Films that contain aluminium: calculated band gap, mean nearest-neighbour distance and ionisation energy

This table gives the band gap, mean nearest-neighbour distance and ionisation energy of 6 films that contain aluminium, as obtained from PBEsol calculations carried out in VASP.

```json
[
  {"crystal": "Al2O3(0001)", "crystal structure": "R-3c", "film": "8.7 Å", "band gap (eV)": 4.8, "mean nearest-neighbour distance (Å)": 1.80, "ionisation energy (eV)": 6.628},
  {"crystal": "Al2S3(0001)", "crystal structure": "R-3c", "film": "8.2 Å", "band gap (eV)": 2.4, "mean nearest-neighbour distance (Å)": 2.36, "ionisation energy (eV)": 7.002},
  {"crystal": "Al3InO6(0001)", "crystal structure": "–", "film": "9 Å, In at the surface", "band gap (eV)": 2.0, "mean nearest-neighbour distance (Å)": 1.84, "ionisation energy (eV)": 4.519},
  {"crystal": "Al2GaInSb2P2(010)", "crystal structure": "Cm", "film": "4.1 Å", "band gap (eV)": 1.6, "mean nearest-neighbour distance (Å)": 2.41, "ionisation energy (eV)": 5.347},
  {"crystal": "ScAl2InN4(110)", "crystal structure": "Imma", "film": "4.3 Å", "band gap (eV)": 1.2, "mean nearest-neighbour distance (Å)": 2.06, "ionisation energy (eV)": 4.323},
  {"crystal": "Al4Ga2Sb3As3(11-20)", "crystal structure": "–", "film": "9 Å, As at the surface", "band gap (eV)": 0.8, "mean nearest-neighbour distance (Å)": 2.52, "ionisation energy (eV)": 4.943}
]
```

Of all entries, Al2O3(0001) shows the largest band gap, at 4.8 eV, while Al4Ga2Sb3As3(11-20) shows the smallest band gap, at 0.8 eV. Looking down the table, one sees that the band gap mostly runs opposite to the mean nearest-neighbour distance: crystals with a larger mean nearest-neighbour distance usually have a smaller band gap. Al2S3(0001) is an exception to this trend: its mean nearest-neighbour distance is larger than that of Al3InO6(0001) (2.36 Å against 1.84 Å), yet its band gap is larger (2.4 eV against 2.0 eV).